## Table of density and density of states near the Fermi level for crystals that contain gold

Below are 15 crystals that contain gold with their density and density of states near the Fermi level. All values were calculated with PBE using CP2K.

```
crystal,structure,density (g/cm³),DOS within 0.2 eV of the Fermi level (states/eV per atom)
NiAuSn2,P-6m2,9.9,0.440
Ti2In3Au3,Amm2,11.1,0.687
Li2AuBi,F-43m,8.8,0.126
ZnAu,CsCl type,13.5,0.239
Mg2AuGe,F-43m,6.9,0.510
LiAu,CsCl type,11.2,0.245
CuAu2Sb2,I4/mmm,10.3,0.508
Au2PbSb2,Cmcm,8.6,0.523
Al3Au,P6_3/mmc,6.4,0.443
ZnAu2Sb2,I4/mmm,9.9,0.542
TaAu,P4/mmm,17.9,0.685
CdAu,CsCl type,13.2,0.258
InAuPdSn,F-43m,10.7,0.525
InAuPdSb,F-43m,10.6,0.812
AuIrGe2,Pmn2_1,12.8,0.341
```

The density doesn't follow the density of states near the Fermi level in any obvious pattern across this table. Compare Ti2In3Au3 and TaAu: almost the same density of states near the Fermi level, at 0.687 states/eV per atom and 0.685 states/eV per atom, but a density of 11.1 g/cm³ against 17.9 g/cm³.